This entry gives the calculated effective hole mass, effective electron mass and minimum direct gap for 15 crystals of four elements, obtained with vdW-DF2 in SIESTA. The geometries rest on a prior relaxation with r2SCAN, a different method from the one used for the values. The mean atomic mass does not come from the calculations. It follows from the formula.

| crystal | structure | mean atomic mass (u) | hole mass (mₑ) | electron mass (mₑ) | minimum direct gap (eV) |
|---|---|---|---|---|---|
| Lu2TaNbO8 | P2 | 62.6 | 1.814 | 4.259 | 3.6 |
| Y2TaNbO8 | P2 | 48.3 | 1.868 | 3.711 | 3.7 |
| Sc2TaVO8 | I-4 | 37.5 | 2.155 | 3.246 | 2.5 |
| Sc2TaNbO8 | I-4 | 41.0 | 1.780 | 2.496 | 3.6 |
| La2TaNbO8 | P2 | 56.6 | 1.991 | 2.323 | 3.7 |
| Sc2TaBiO8 | I-4 | 50.7 | 1.914 | 1.573 | 1.8 |
| NaLiNb2O6 | R3 | 31.2 | 2.646 | 1.359 | 3.3 |
| Sc3Al2InN6 | Pmm2 | 32.3 | 0.473 | 0.457 | 1.1 |
| Sc3Al2GaN6 | Pmm2 | 28.5 | 0.467 | 0.404 | 1.0 |
| Mg3Zn4CdO8 | Pm | 35.9 | 0.837 | 0.252 | 1.7 |
| K2NbSbO6 | Amm2 | 38.9 | 1.351 | 0.252 | 1.5 |
| Ba3ZrSn2O9 | P4/mmm | 59.0 | 1.443 | 0.243 | 1.7 |
| MgZnCd4S6 | P3m1 | 61.0 | 0.476 | 0.159 | 1.4 |
| YScIn2N4 | Cm | 52.4 | 0.584 | 0.154 | 1.2 |
| Zn2CdTe2Se | Cm | 96.2 | 0.152 | 0.060 | 0.6 |

As a rule, the effective hole mass is larger where the minimum direct gap is larger, with some exceptions. Compared with NaLiNb2O6, Y2TaNbO8 has a larger minimum direct gap (3.7 eV against 3.3 eV) and still an effective hole mass that is smaller (1.868 mₑ against 2.646 mₑ).